Results for crystals that contain silver: refractive index and volume per atom

Listed below are 6 crystals that contain silver together with their refractive index and volume per atom, as obtained from calculations with PBEsol in Quantum ESPRESSO. Mean atomic masses are also listed. They follow from the formula of each crystal rather than from the calculations.

```
crystal	long-wavelength refractive index	mean atomic mass (u)	volume per atom (Å³)
BaAgTeF (P4/nmm)	2.580	98	24.0
NbAg3Se4 (P-43m)	2.470	92	28.2
K3AgBr4 (Pm-3m)	1.864	68	31.2
AgAsO2 (C2)	2.167	54	16.3
AgAsF4 (Pmn2_1)	1.920	43	12.9
AlAgO2 (P6_3/mmc)	2.452	42	11.0
```

- Crystals with a higher mean atomic mass tend to have a larger volume per atom as well, although the relation is not strict.
- A counterexample is provided by BaAgTeF and K3AgBr4. The former has the higher mean atomic mass, 98 u as opposed to 68 u, but the smaller volume per atom, 24.0 Å³ as opposed to 31.2 Å³.
- Among the entries, K3AgBr4 has the largest volume per atom, at 31.2 Å³, and AlAgO2 has the smallest volume per atom, at 11.0 Å³.